## Defect formation energy and outward shift of the neighbours of point defects in crystals that contain zirconium from calculation

Calculations with MACE-MPA-0 in MACE supply the defect formation energy and outward shift of the neighbours of 13 point defects in crystals that contain zirconium, and the table collects the results.

| crystal | crystal structure | defect | defect formation energy (eV) | mean outward shift of neighbours (Å) |
|---|---|---|---|---|
| ZrHfO4 | P-4m2 | Hf-on-Zr antisite, cell of 48 atoms | -0.6 | -0.035 |
| Mg2Zr3O8 | P6_3mc | Zr-on-Mg antisite (4-fold site), cell of 26 atoms | -0.3 | -0.015 |
| Zr2HfN3 | Cmcm | Zr-on-Hf antisite, cell of 24 atoms | 0.1 | 0.050 |
| Zr4C3N | Pm-3m | C vacancy, cell of 31 atoms | 1.1 | 0.088 |
| ZrTiSi4 | Amm2 | Si vacancy (site 4 of 4), cell of 29 atoms | 1.9 | -0.026 |
| Zr4GeSb7 | Pm | Sb vacancy (site 2 of 7), cell of 23 atoms | 2.1 | 0.010 |
| ZrSeS | – | S vacancy (site 2 of 3), sheet, cell of 23 atoms | 2.3 | 0.359 |
| Zr3Ag4Ge2 | P-62m | Ge vacancy, cell of 26 atoms | 2.5 | -0.099 |
| ZrHf2Ni4Sb4 | I-42m | Sb-on-Hf antisite, cell of 33 atoms | 2.9 | -0.022 |
| ZrHf3CN3 | Pmm2 | Zr vacancy, cell of 31 atoms | 3.6 | 0.038 |
| Ba2ZrTaO6 | Fm-3m | Ta vacancy, cell of 39 atoms | 4.0 | 0.162 |
| ZrCoBi | half-Heusler | Bi-on-Co antisite, cell of 24 atoms | 5.9 | 0.259 |
| ZrGeO4 | I4_1/a | Ge-on-Zr antisite, cell of 24 atoms | 7.7 | -0.046 |

Of all the crystals in the table, the S vacancy in ZrSeS has the largest outward shift of the neighbours, at 0.359 Å, whereas the Ge vacancy in Zr3Ag4Ge2 has the smallest outward shift of the neighbours, at -0.099 Å. The defect formation energy does not appear to follow the outward shift of the neighbours in any clear way for these crystals. Among the crystals in the table, 3 contain germanium. Their mean outward shift of the neighbours is -0.045 Å, whereas the mean for the others is 0.086 Å. Each defect here is neutral, and its energy is calculated for atoms exchanged with the pure elements.